Substitution energy and change in volume per atom in a set of point defects in crystals that contain sulfur

Using MACE 0.3.16 with MACE-MPA-0, the substitution energy and change in volume per atom of 10 point defects in crystals that contain sulfur were calculated, and they are listed in the following table.

| crystal | crystal structure | defect | substitution energy (eV) | change in volume (%) |
|---|---|---|---|---|
| CaPbS2 | R-3m | Cu-doped, cell of 28 atoms | 4.5 | −0.71 |
| AgSbS | Pnma | N-doped, cell of 24 atoms | 2.3 | −3.02 |
| TiS | WC type | Mo-doped, cell of 36 atoms | 2.1 | −0.63 |
| ZnS | R3m | Cd-doped, cell of 30 atoms | 0.5 | 1.78 |
| Ag2HgSiSe2S2 | C2 | Te-doped, cell of 32 atoms | 0.4 | 1.27 |
| Cd2SeS | P-4m2 | Cl-doped, +3% biaxial strain in the (001) plane, cell of 32 atoms | −0.2 | 0.79 |
| ZnCo2S4 | spinel | Li-doped, cell of 28 atoms | −0.5 | 0.15 |
| ZnHgTeS | R3m | In-doped, cell of 28 atoms | −0.6 | 0.49 |
| ReTeS | F-43m | V-doped, cell of 24 atoms | −0.8 | 0.21 |
| InCd2AgS4 | I-42m | Ti-doped, cell of 40 atoms | −1.4 | −1.15 |

Comparing the change in volume per atom with the substitution energy across the table reveals no clear pattern. The highest substitution energy belongs to Cu-doped CaPbS2, at 4.5 eV, while Ti-doped InCd2AgS4 has the lowest, at −1.4 eV.

The energies listed are for neutral defects, taking the pure elements as the source and sink of atoms.